Calculations with PBE in VASP were carried out for 9 films with (001) faces, and the resulting ionisation energy, electron affinity and band gap are collected in the table.

| crystal | crystal structure | film | ionisation energy (eV) | electron affinity (eV) | band gap (eV) |
|---|---|---|---|---|---|
| Si(001) | diamond | 20.5 Å, H-capped | 4.83 | 3.975 | 0.853 |
| Lu2Sc2SeO5(001) | – | 12 Å, Se at the surface | 4.91 | 4.386 | 0.524 |
| Ag2Se(001) | P2_12_12_1 | 7.7 Å | 5.05 | 4.577 | 0.474 |
| Zr2Hf3O10(001) | – | 8 Å, Zr at the surface | 5.06 | 2.113 | 2.945 |
| Ti3S2O4(001) | – | 9 Å, S at the surface | 6.13 | 5.490 | 0.636 |
| Na3AsS4(001) | P-42_1c | 7.2 Å | 6.23 | 4.041 | 2.190 |
| Al2O3(001) | C2/m | 5.5 Å | 6.54 | 3.589 | 2.953 |
| GeSnO4(001) | P2_1/c | 10.3 Å | 7.21 | 6.126 | 1.085 |
| MgF2(001) | Pa-3 | 10.0 Å | 8.22 | 2.826 | 5.397 |

In terms of band gap, MgF2(001) comes out on top with 5.397 eV, and Ag2Se(001) at the bottom with 0.474 eV. A larger band gap mostly goes together with a smaller electron affinity in this table. A counterexample is given by GeSnO4(001) and Lu2Sc2SeO5(001). Although GeSnO4(001) has the larger band gap (1.085 eV against 0.524 eV), a larger electron affinity is obtained for it (6.126 eV against 4.386 eV).